The table below holds calculated values of density of states near the Fermi level, substitution energy and distance to the site's neighbours for 9 scandium-doped crystals that contain silicon. All of them come from r2SCAN runs in VASP.

| crystal | crystal structure | defect | DOS within 0.4 eV of the Fermi level (states/eV per atom) | substitution energy (eV) | mean distance to neighbours (Å) |
|---|---|---|---|---|---|
| Ti7Nb3Si6 | P-62m | Sc-doped, cell of 32 atoms | 0.74 | -0.1 | 3.0524 |
| TiSi | Cmmm | Sc-doped, cell of 32 atoms | 0.56 | 0.3 | 2.8174 |
| Ta2Si | I4/mcm | Sc-doped, cell of 24 atoms | 0.54 | 0.1 | 3.0344 |
| Ti3WSi4 | Pmm2 | Sc-doped, cell of 32 atoms | 0.52 | 0.5 | 2.8384 |
| CaPtSi3 | I4mm | Sc-doped, cell of 25 atoms | 0.27 | 0.5 | 3.2245 |
| CaSi2 | R-3m | Sc-doped, cell of 24 atoms | 0.24 | 0.4 | 2.9474 |
| NiSi2 | fluorite | Sc-doped, cell of 24 atoms | 0.30 | 2.7 | 2.6010 |
| WSi2 | I4/mmm | Sc-doped, cell of 27 atoms | 0.18 | 0.8 | 2.6690 |
| Ti3TaSi4 | Pmmm | Sc-doped, cell of 32 atoms | 0.56 | 0.4 | 2.8596 |

The substitution energy and the density of states near the Fermi level largely move in opposite directions. Sc-doped Ti3WSi4 and Sc-doped CaSi2 go against this tendency: Sc-doped Ti3WSi4 has the higher substitution energy (0.5 eV against 0.4 eV), yet its density of states near the Fermi level is higher (0.52 states/eV per atom against 0.24 states/eV per atom). Of all entries, Sc-doped NiSi2 reaches the highest substitution energy (2.7 eV), while Sc-doped Ti7Nb3Si6 stays at the lowest (-0.1 eV).